Below are the density and volume per atom of 12 crystals that contain tin. These were computed, not measured. We used revPBE as run in the unnamed plane-wave code. The mean atomic mass in the table followed directly from each formula.

```
crystal	structure	mean atomic mass (u)	density (g/cm³)	volume per atom (Å³)
Si3Sn	P-4m2	51	3.47	24.3
SiSn	wurtzite	73	4.29	28.4
Si2Ge3Sn	Cm	65	4.37	24.9
Si2Ge3Sn	Imm2	65	4.40	24.7
SiSn	rock salt	73	5.31	22.9
Sn2SeS	P4/mmm	87	5.34	27.1
Sn2SeS	Fd-3m	87	5.36	27.0
MgIn2SnO6	P-6m2	47	5.81	13.4
SiGe4SnN8	R3m	39	6.12	10.6
Ba4Zr2SnPbO12	I4/mmm	62	6.68	15.5
InSn	Cmme	117	6.75	28.7
SnPb3Se2S2	Pmmm	120	6.92	28.9
```

- Mean atomic mass and volume per atom tended to rise together. A higher mean atomic mass usually came with a larger volume per atom.
- Compare SiSn (rock salt) with Si2Ge3Sn (Cm). The mean atomic mass of SiSn (rock salt) was 73 u, that of Si2Ge3Sn (Cm) was 65 u. The volume per atom came to 22.9 Å³ and 24.9 Å³. So the volume per atom of SiSn (rock salt) was smaller, against the tendency.
- The same happened with Sn2SeS (Fd-3m) and SiSn (wurtzite). Sn2SeS (Fd-3m) had a higher mean atomic mass (87 u for Sn2SeS (Fd-3m), 73 u for SiSn (wurtzite)). But its volume per atom was smaller, at 27.0 Å³ compared with 28.4 Å³.
- The mean volume per atom was 27.7 Å³ for the 3 crystals that contain sulfur. It was 21.5 Å³ for all other crystals.
- The volume per atom ranged from 10.6 Å³ for SiGe4SnN8 to 28.9 Å³ for SnPb3Se2S2.

Measured volumes are usually slightly smaller than those from revPBE. Densities from revPBE are accordingly slightly low.